Ionisation energy and band gap of films with (11-20) faces

The following table gathers 7 films with (11-20) faces. For each of them, the ionisation energy and band gap were obtained by calculation with PBEsol in PySCF 2.15.1. Before these calculations were made, the structures were relaxed with r2SCAN, a different method.

| crystal | crystal structure | film | ionisation energy (eV) | band gap (eV) |
|---|---|---|---|---|
| ZnPbS2(11-20) | R3m | 5.8 Å | 5.376 | 1.712 |
| InAgSe2(11-20) | R-3m | 3.9 Å | 5.936 | 2.398 |
| In5Sb3As2(11-20) | R3m | 9.0 Å | 4.610 | 0.737 |
| GaHgSbTe(11-20) | R3m | 4.4 Å | 5.032 | 1.240 |
| InBSb2(11-20) | P3m1 | 4.0 Å | 4.884 | 0.695 |
| KInS2(11-20) | R-3m | 3.9 Å | 5.224 | 2.612 |
| SnPb4Se3S2(11-20) | R-3m | 8.5 Å | 4.413 | 0.882 |

Of all the crystals in the table, InAgSe2(11-20) has the highest ionisation energy, 5.936 eV, and SnPb4Se3S2(11-20) the lowest, 4.413 eV. A higher ionisation energy mostly goes together with a larger band gap in this table, although some crystals depart from this. Compare InBSb2(11-20) with SnPb4Se3S2(11-20). The ionisation energy is 4.884 eV for InBSb2(11-20) and 4.413 eV for SnPb4Se3S2(11-20), so that of InBSb2(11-20) is higher. Even so, the band gap of InBSb2(11-20), 0.695 eV, is smaller than that of SnPb4Se3S2(11-20), 0.882 eV.